### Bulk modulus and longitudinal speed of sound of crystals of three elements

I calculated the bulk modulus and longitudinal speed of sound of 14 crystals of three elements with PET-MAD-S 1.6, using UPET, and collected the results in the following table.

```
crystal           bulk modulus (GPa)  longitudinal speed of sound (km/s)
TiZnCl6 (R-3)                  32.92                                4.46
BaAsF (Cmcm)                   45.43                                3.75
Al2GaSb3 (I-4m2)               50.34                                4.32
Y2Al5In (I4/mmm)               68.00                                5.60
NaInF4 (R-3m)                  69.24                                4.80
Cu3AuSn4 (Pmma)                81.92                                3.63
CuAg2Sn (P-6m2)                83.66                                3.39
CaHgF4 (P4/nmm)                92.57                                4.59
GeSn4C3 (Amm2)                 94.37                                4.91
TiAl4Cu (Cmme)                 94.88                                5.76
TiNbSi4 (Amm2)                139.75                                7.36
RhIrMo6 (P-4m2)               206.39                                5.19
YAl4N5 (R-3m)                 222.18                                9.56
ZrNbC2 (P4/mmm)               248.41                                8.14
```

- Crystals with a higher bulk modulus tended to have a higher longitudinal speed of sound as well.
- The trend was broken by CuAg2Sn and TiZnCl6: although the bulk modulus of CuAg2Sn (83.66 GPa) was higher than that of TiZnCl6 (32.92 GPa), its longitudinal speed of sound (3.39 km/s) was lower than that of TiZnCl6 (4.46 km/s).
- The 3 crystals that contain tin had a mean longitudinal speed of sound of 3.98 km/s, while the mean for the remaining crystals was 5.78 km/s.